Listed are 17 crystals that contain phosphorus together with their volume per atom and shear modulus. The numbers come from calculations with PBE, run in Quantum ESPRESSO 7.5.

| crystal | structure | volume per atom (Å³) | shear modulus (GPa) |
|---|---|---|---|
| B2PN | R3m | 8.867 | 182.5 |
| B6AsP2N3 | P31m | 9.184 | 162.3 |
| AlB2PN2 | P3m1 | 9.561 | 127.4 |
| LiBeP | P4/nmm | 12.980 | 42.9 |
| B6Sb3AsP2 | P31m | 15.320 | 106.1 |
| CuGePF | P4/mmm | 15.321 | 43.1 |
| TiP | rock salt | 15.497 | 82.9 |
| Al4P3N | P-43m | 17.712 | 56.4 |
| Li3P | P6/mmm | 19.707 | 14.8 |
| Al2AsP | Pm | 22.162 | 43.4 |
| Al3As2P | P3m1 | 22.623 | 42.4 |
| AlGa2As2P | Imm2 | 22.680 | 43.3 |
| Al2InAsP2 | P3m1 | 23.473 | 37.8 |
| La2PN | P4/mmm | 23.584 | 53.6 |
| Al4Ga2SbAs4P | C222 | 24.132 | 38.8 |
| GaIn2P3 | Cmc2_1 | 24.355 | 36.2 |
| YP | zinc blende | 31.124 | 8.5 |

- At 182.5 GPa, B2PN tops the table in shear modulus, while YP sits at the bottom with 8.5 GPa.
- Looking down the table, you will see that a smaller volume per atom mostly comes with a higher shear modulus, although not in every case.
- There are exceptions, La2PN among them. Its shear modulus (53.6 GPa) is higher than that of Li3P (14.8 GPa), while its volume per atom (23.584 Å³) is larger than that of Li3P (19.707 Å³).
- LiBeP and Al2AsP have nearly the same shear modulus (42.9 GPa and 43.4 GPa), but their volumes per atom differ clearly: 12.980 Å³ against 22.162 Å³.

PBE usually gives volumes slightly larger than measured, and so densities slightly too low.